This table gives longitudinal speed of sound and shear modulus for 12 crystals that contain oxygen. None of these values are measured. They come from PET-OMat-S calculations carried out in UPET. The mean atomic mass is included for reference. It is fixed by the formula, not computed.

```
crystal               longitudinal speed of sound (km/s)  shear modulus (GPa)  mean atomic mass (u)
TiO2 (P2_1/c)                                        7.5                80.16                 26.62
TiNbCr2O8 (Cmmm)                                     8.3                93.61                 31.06
Cr2PbAs2H2O10 (C2/m)                                 5.3                43.46                 36.65
HfV3O8 (C2/m)                                        7.9               107.81                 38.28
BaCaMn2O6 (Fm-3m)                                    6.5                82.25                 38.33
HfNb3O8 (C2/m)                                       7.0                82.96                 48.77
HfVO4 (Cm)                                           5.9                51.27                 48.90
W2MoO9 (P4/mmm)                                      8.1               129.98                 50.64
Sr2FeOsO6 (Fm-3m)                                    6.0                77.76                 51.73
TiIr2WO8 (Cmm2)                                      6.3                97.47                 62.01
Ba2TaSbO6 (P4/mmm)                                   5.3                61.09                 67.34
Ir3WO8 (P2/m)                                        5.9                91.41                 74.04
```

Averaged over the 3 crystals that contain titanium, the longitudinal speed of sound is 7.4 km/s. For the remaining crystals the mean is 6.4 km/s. Crystals with a higher shear modulus mostly have a higher longitudinal speed of sound as well, though this is a tendency and not a strict rule. TiIr2WO8 and TiO2 go against this trend. TiIr2WO8 has the higher shear modulus of the two (97.47 GPa against 80.16 GPa), yet its longitudinal speed of sound (6.3 km/s) is lower than that of TiO2 (7.5 km/s). HfV3O8 is a further exception. Its shear modulus is higher than that of TiNbCr2O8 (107.81 GPa against 93.61 GPa), yet its longitudinal speed of sound is lower than that of TiNbCr2O8 (7.9 km/s against 8.3 km/s). Calculations of this kind do not tell us whether all of these crystals can actually be made, and some of them exist only on paper.